**On the lattice parameter b, formation energy and lattice parameter a of crystals of space group Imma**

The following table holds calculated lattice parameter b, formation energy and lattice parameter a for 8 crystals of space group Imma. The calculations used vdW-DF-cx and were run in SIESTA.

```
crystal   b (Å)  formation energy (eV/atom)  a (Å)
BaZrO3     8.40                      -3.608  5.941
SrZrO3     8.18                      -3.589  5.817
LaGaO3     7.78                      -2.931  5.497
MgAlGaO4   5.91                      -2.700  5.832
WMoO6      7.52                      -2.149  7.522
CrWO6      7.18                      -1.895  7.162
CrFe2O4    5.94                      -1.642  5.729
K2Li2SeS   6.25                      -1.416  6.233
```

With 8.40 Å, BaZrO3 has the largest lattice parameter b of all, while the lattice parameter b of MgAlGaO4, 5.91 Å, is the smallest in the table. On the whole, a higher formation energy goes with a smaller lattice parameter b. CrWO6 and MgAlGaO4 go against this tendency: CrWO6 has the higher formation energy of the two (-1.895 eV/atom against -2.700 eV/atom), yet its lattice parameter b, 7.18 Å, is larger than that of MgAlGaO4, 5.91 Å.